**Density, mean nearest-neighbour distance and minimum direct gap of crystals of three elements**

Table of density, mean nearest-neighbour distance and minimum direct gap, calculated with MS-PBEl in VASP 6.6.1, covering 14 crystals of three elements. Unlike the other columns, the mean atomic mass follows from the formula alone.

```json
[
  {"crystal": "TiSiO4", "structure": "I-4m2", "mean atomic mass (u)": 23.32, "density (g/cm³)": 3.78, "mean nearest-neighbour distance (Å)": 1.81, "minimum direct gap (eV)": 2.76},
  {"crystal": "ZnCd3Te4", "structure": "P-43m", "mean atomic mass (u)": 114.13, "density (g/cm³)": 5.61, "mean nearest-neighbour distance (Å)": 2.74, "minimum direct gap (eV)": 0.95},
  {"crystal": "Si2N2O", "structure": "Cmc2_1", "mean atomic mass (u)": 20.04, "density (g/cm³)": 2.75, "mean nearest-neighbour distance (Å)": 1.67, "minimum direct gap (eV)": 5.55},
  {"crystal": "Cd2TeSe", "structure": "P-4m2", "mean atomic mass (u)": 107.85, "density (g/cm³)": 5.52, "mean nearest-neighbour distance (Å)": 2.73, "minimum direct gap (eV)": 0.74},
  {"crystal": "MgHfSe3", "structure": "R-3", "mean atomic mass (u)": 87.94, "density (g/cm³)": 6.02, "mean nearest-neighbour distance (Å)": 2.66, "minimum direct gap (eV)": 2.00},
  {"crystal": "GaB2Sb3", "structure": "Imm2", "mean atomic mass (u)": 76.10, "density (g/cm³)": 5.89, "mean nearest-neighbour distance (Å)": 2.35, "minimum direct gap (eV)": 0.51},
  {"crystal": "Mg2TeSe", "structure": "P-4m2", "mean atomic mass (u)": 63.80, "density (g/cm³)": 3.46, "mean nearest-neighbour distance (Å)": 2.67, "minimum direct gap (eV)": 2.55},
  {"crystal": "AlAgO2", "structure": "P6_3/mmc", "mean atomic mass (u)": 41.71, "density (g/cm³)": 6.18, "mean nearest-neighbour distance (Å)": 1.98, "minimum direct gap (eV)": 2.82},
  {"crystal": "MgSiSe3", "structure": "R-3", "mean atomic mass (u)": 57.86, "density (g/cm³)": 4.47, "mean nearest-neighbour distance (Å)": 2.50, "minimum direct gap (eV)": 1.53},
  {"crystal": "MgSnSe3", "structure": "R-3", "mean atomic mass (u)": 75.99, "density (g/cm³)": 5.03, "mean nearest-neighbour distance (Å)": 2.69, "minimum direct gap (eV)": 0.61},
  {"crystal": "MgTiSe3", "structure": "R-3", "mean atomic mass (u)": 61.82, "density (g/cm³)": 4.53, "mean nearest-neighbour distance (Å)": 2.59, "minimum direct gap (eV)": 0.96},
  {"crystal": "Be2TeSe", "structure": "P-4m2", "mean atomic mass (u)": 56.15, "density (g/cm³)": 4.65, "mean nearest-neighbour distance (Å)": 2.32, "minimum direct gap (eV)": 2.28},
  {"crystal": "NaScS2", "structure": "R-3m", "mean atomic mass (u)": 33.02, "density (g/cm³)": 2.66, "mean nearest-neighbour distance (Å)": 2.68, "minimum direct gap (eV)": 2.95},
  {"crystal": "KScS2", "structure": "R-3m", "mean atomic mass (u)": 37.04, "density (g/cm³)": 2.58, "mean nearest-neighbour distance (Å)": 2.78, "minimum direct gap (eV)": 2.98}
]
```

Of all entries, AlAgO2 shows the highest density (6.18 g/cm³) and KScS2 the lowest (2.58 g/cm³). Most crystals with a higher density have a higher mean atomic mass too, but the trend is not strict. The trend fails for AlAgO2 and MgSnSe3. Although the density of AlAgO2 is higher (6.18 g/cm³, against 5.03 g/cm³), its mean atomic mass is lower, at 41.71 u against 75.99 u. Density is mean atomic mass over volume per atom. The atoms of MgSnSe3 are heavier than those of AlAgO2, but they occupy 25.1 Å³ each against 11.2 Å³, and that is why MgSnSe3 comes out less dense.